**Crystals that contain molybdenum: densities**

For 10 crystals that contain molybdenum we have calculated the densities with PBE+D3(BJ), using VASP, and the results are collected in the following table. The mean atomic mass needs no calculation of this kind, since the formula determines it.

```
crystal,mean atomic mass (u),density (g/cm³)
MoS2 (P1),53.4,5.149
MoTe2 (P-1),117.0,8.055
MoTe2 (P1),117.0,8.055
MoTe2 (CdI2 type),117.0,7.972
MoS2 (CdI2 type),53.4,5.233
MoTe2 (R-3m),117.0,8.274
Mo3Si (Pm-3n),79.0,9.140
MoSe2 (P6_3/mmc),84.6,7.119
MoSi2 (P6_222),50.7,6.428
MoS2 (Cm),53.4,4.654
```

The mean atomic mass tends to follow the density. Crystals whose density is higher mostly show a higher mean atomic mass, though not in every case. One departure from the rule is found in Mo3Si, whose density of 9.140 g/cm³ is higher than the 7.972 g/cm³ of MoTe2 (CdI2 type), while its mean atomic mass of 79.0 u is lower than the 117.0 u of MoTe2 (CdI2 type). The atoms of MoTe2 (CdI2 type) are heavier than those of Mo3Si, yet MoTe2 (CdI2 type) is less dense. The explanation is that each atom takes up more room, 24.38 Å³ against 14.35 Å³, and since density is mean atomic mass over volume per atom, the volume wins. Among the 3 crystals that contain sulfur, the mean density is 5.012 g/cm³. The remaining crystals have a mean of 7.863 g/cm³. The highest density in the table belongs to Mo3Si (9.140 g/cm³), the lowest to MoS2 (Cm) (4.654 g/cm³).